### Crystals that contain tungsten: mean nearest-neighbour distance and formation energy

We now look at 9 crystals that contain tungsten. Their mean nearest-neighbour distance and formation energy, as given below, come from rev-vdW-DF2 calculations carried out in VASP. The mean atomic mass is not a calculated result. It follows directly from the chemical formula.

| crystal | mean nearest-neighbour distance (Å) | mean atomic mass (u) | formation energy (eV/atom) |
|---|---|---|---|
| WSnTe3Se (P3m1) | 2.82 | 127.4 | −0.02 |
| WAsBr (P6_3mc) | 2.58 | 112.9 | −0.09 |
| WMo3Te8 (Imm2) | 2.73 | 124.4 | −0.21 |
| WTeSe (Pm) | 2.61 | 130.1 | −0.28 |
| WMo3Te6S2 (P-6m2) | 2.63 | 108.5 | −0.35 |
| W2P3 (P-6m2) | 2.34 | 92.1 | −0.38 |
| W3MoTe2Se2S4 (Pm) | 2.49 | 99.1 | −0.64 |
| VWMo2Se8 (Pmm2) | 2.52 | 88.2 | −0.65 |
| TaW2MoS8 (Pmm2) | 2.42 | 75.1 | −1.04 |

Crystals with a larger mean nearest-neighbour distance mostly have a higher mean atomic mass as well, although this is a tendency rather than a strict rule. Not every pair follows this. Although WMo3Te8 has a larger mean nearest-neighbour distance than WTeSe (2.73 Å against 2.61 Å), its mean atomic mass is lower (124.4 u against 130.1 u). The largest mean nearest-neighbour distance in the table belongs to WSnTe3Se (2.82 Å). The smallest mean nearest-neighbour distance belongs to W2P3 (2.34 Å).